## Films that contain silver compared by density of states near the Fermi level and mean nearest-neighbour distance

Using VASP 6.6.1 at the PBEsol level, we computed the density of states near the Fermi level and mean nearest-neighbour distance of 7 films that contain silver. The table collects these results.

```
crystal        crystal structure                    film  DOS within 0.2 eV of the Fermi level (states/eV per atom)  mean nearest-neighbour distance (Å)
Ag3SeO2(101)                   –  8 Å, Se at the surface                                                      0.373                               2.1342
Al5NiAg2(110)               Pmm2                   4.7 Å                                                      0.353                               2.5672
TaAgW3(010)                   Cm                   4.6 Å                                                      1.053                               2.6303
Ag2PdSn(100)                Pmmn                   9.4 Å                                                      0.379                               2.7654
AgAu(11-20)                    –  9 Å, Ag at the surface                                                      0.345                               2.7927
AgAu2(010)                  Immm                   6.1 Å                                                      0.296                               2.8465
Ag3Sb(100)                  Pmmn                   4.8 Å                                                      0.206                               2.9031
```

Compare the mean nearest-neighbour distance with the density of states near the Fermi level: where the first is larger, the second is usually lower. The tendency does not hold for TaAgW3(010) and Ag3SeO2(101). The mean nearest-neighbour distance of TaAgW3(010) is larger, 2.6303 Å against 2.1342 Å, but its density of states near the Fermi level, 1.053 states/eV per atom, is higher than that of Ag3SeO2(101), 0.373 states/eV per atom. Compare also Ag2PdSn(100) with Al5NiAg2(110). With 2.7654 Å against 2.5672 Å, Ag2PdSn(100) has the larger mean nearest-neighbour distance, while its density of states near the Fermi level is higher: 0.379 states/eV per atom for Ag2PdSn(100) and 0.353 states/eV per atom for Al5NiAg2(110). Of the crystals in the table, Ag3Sb(100) has the largest mean nearest-neighbour distance, 2.9031 Å, and Ag3SeO2(101) has the smallest, 2.1342 Å.